# Crystals that contain nickel and their calculated bulk modulus, mean nearest-neighbour distance, density and maximum zone-centre phonon frequency without LO shift

For 8 crystals that contain nickel we calculated the bulk modulus, mean nearest-neighbour distance, density and maximum zone-centre phonon frequency without LO shift with PET-OMat-S in UPET, and the table collects the results.

| crystal | bulk modulus (GPa) | mean nearest-neighbour distance (Å) | density (g/cm³) | max. phonon at Γ, no LO shift (cm⁻¹) |
|---|---|---|---|---|
| Li4NiPdAs4 (C2/m) | 46.87 | 2.548 | 4.626 | 337 |
| CoNiRuGe6 (Imm2) | 116.60 | 2.473 | 7.526 | 227 |
| CoNi2PdGe4 (Pm) | 137.81 | 2.385 | 8.344 | 272 |
| CoNiMoSi6 (Imm2) | 149.54 | 2.359 | 5.028 | 398 |
| Co5Ni2SiGe3 (P-6m2) | 170.05 | 2.334 | 8.230 | 383 |
| CoNi2Cu (I-4m2) | 184.18 | 2.484 | 9.033 | 278 |
| Al3NiRu3 (Cm) | 192.83 | 2.519 | 7.882 | 380 |
| AlNiRhRu (F-43m) | 203.05 | 2.572 | 9.178 | 313 |

Roughly speaking, the crystals that have the higher density are also the ones with the higher bulk modulus, though there are exceptions. One pair that breaks the pattern is CoNi2PdGe4 and Al3NiRu3. The density of CoNi2PdGe4 is 8.344 g/cm³ and that of Al3NiRu3 is 7.882 g/cm³, yet the bulk modulus of CoNi2PdGe4, 137.81 GPa, is lower than the 192.83 GPa of Al3NiRu3. The bulk modulus spans from 46.87 GPa for Li4NiPdAs4 up to 203.05 GPa for AlNiRhRu.